Calculated values (PBEsol, the unnamed code) of the elastic constant C13, density and elastic constant C11 are listed for 13 crystals of four elements.

| crystal | structure | C13 (GPa) | density (g/cm³) | C11 (GPa) |
|---|---|---|---|---|
| AlRuWC | P-6m2 | 166.66 | 11.11 | 435.8 |
| ZnCdCu2O4 | P4/mmm | 153.52 | 7.39 | 217.3 |
| Hf2TaWN2 | P4mm | 126.52 | 14.83 | 351.4 |
| Y2AgAuO4 | P-6m2 | 91.54 | 7.02 | 176.9 |
| BaNaTa2O6 | P4/mmm | 88.48 | 7.94 | 341.3 |
| ZrTiCo2Bi2 | P-4m2 | 75.09 | 10.11 | 218.4 |
| Ti12GaIn2Sn | P-6m2 | 73.06 | 6.06 | 184.5 |
| Mg2GeSnAs4 | I-4 | 44.68 | 4.30 | 76.4 |
| AlInAsP | P3m1 | 37.20 | 4.28 | 116.3 |
| LiIn2AgSe4 | I-4 | 36.34 | 5.16 | 51.2 |
| MgZnCd2Te4 | I-4 | 35.50 | 5.30 | 54.2 |
| SrMg2AlIn | I4mm | 33.00 | 3.52 | 42.0 |
| Rb4CdAsP | R3m | 7.12 | 3.29 | 25.9 |

Hf2TaWN2 has the highest density in the table, 14.83 g/cm³, and Rb4CdAsP the lowest, 3.29 g/cm³. In most cases, the crystal with the higher elastic constant C11 also has the higher density. An exception: the elastic constant C11 of AlInAsP is higher than that of LiIn2AgSe4 (116.3 GPa against 51.2 GPa), but its density is lower (4.28 g/cm³ against 5.16 g/cm³). These calculations do not show whether all of these crystals can be made. Some of them exist only on paper.